The densities of states near the Fermi level of crystals of four elements

This table collects 11 crystals of four elements together with their densities of states near the Fermi level. The values come from calculations with AM05, run in Quantum ESPRESSO 7.5. The crystal structures themselves come from an earlier relaxation with PBEsol, a separate method. You do not need a calculation for the mean atomic mass: it comes straight from the formula.

```
crystal             mean atomic mass (u)  DOS within 0.2 eV of the Fermi level (states/eV per atom)
Zr2TiNiSi4 (Pm)                     50.2                                                       0.48
La2TiNiO6 (P4/mmm)                  48.0                                                       0.20
La2PtSiO6 (R-3)                     59.7                                                       0.77
ZrTaNb2N4 (P3m1)                    64.3                                                       0.20
HfTaNb2N4 (P3m1)                    75.2                                                       0.18
AlB3As2N2 (P3m1)                    29.7                                                       0.04
Fe2CoCuB4 (Imm2)                    34.7                                                       0.53
InCuH2O2 (C2)                       35.4                                                       0.04
TiTaNb2N4 (R-3m)                    58.8                                                       0.42
MgSiAsP (R3m)                       39.6                                                       0.37
Ta2Nb2CN3 (C2/m)                    75.2                                                       0.31
```

A similar mean atomic mass does not mean a similar density of states near the Fermi level: La2PtSiO6 and TiTaNb2N4 have 59.7 u and 58.8 u, but 0.77 states/eV per atom and 0.42 states/eV per atom. For this set of crystals, there is no clear link between the mean atomic mass and the density of states near the Fermi level. If you take only the 3 crystals that contain silicon, their density of states near the Fermi level averages 0.54 states/eV per atom, compared with 0.24 states/eV per atom for the rest.